**Results for films with (10-10) faces: mean nearest-neighbour distance and surface energy**

For 8 films with (10-10) faces, the table gives the mean nearest-neighbour distance and surface energy as we calculate them with PET-OMAD-S, using UPET 0.3.1.

| crystal | crystal structure | film | mean nearest-neighbour distance (Å) | surface energy (J/m²) |
|---|---|---|---|---|
| Na2MgSn(10-10) | P6_3/mmc | 8.7 Å | 2.957 | 0.70 |
| AgPtBi2(10-10) | P-3m1 | 11.5 Å | 2.786 | 0.63 |
| PtSb(10-10) | NiAs type | 11.0 Å | 2.715 | 0.67 |
| Al3Cu(10-10) | P-3m1 | 7.2 Å | 2.541 | 0.77 |
| MgCdSe2(10-10) | P6_3mc | 11.2 Å | 2.536 | 0.46 |
| BaCu4As2(10-10) | R-3m | 6.0 Å | 2.482 | 0.85 |
| VP(10-10) | NiAs type | 13.4 Å | 2.337 | 1.75 |
| GaIn5N6(10-10) | P31m | 10.4 Å | 2.045 | 1.45 |

The mean nearest-neighbour distance is largest for Na2MgSn(10-10), at 2.957 Å, and smallest for GaIn5N6(10-10), at 2.045 Å. We see surface energy and mean nearest-neighbour distance move in opposite directions in most rows: a crystal with a higher surface energy usually has a smaller mean nearest-neighbour distance. Na2MgSn(10-10) and MgCdSe2(10-10) go against this tendency: Na2MgSn(10-10) has the higher surface energy (0.70 J/m² against 0.46 J/m²), yet its mean nearest-neighbour distance is larger, 2.957 Å against 2.536 Å.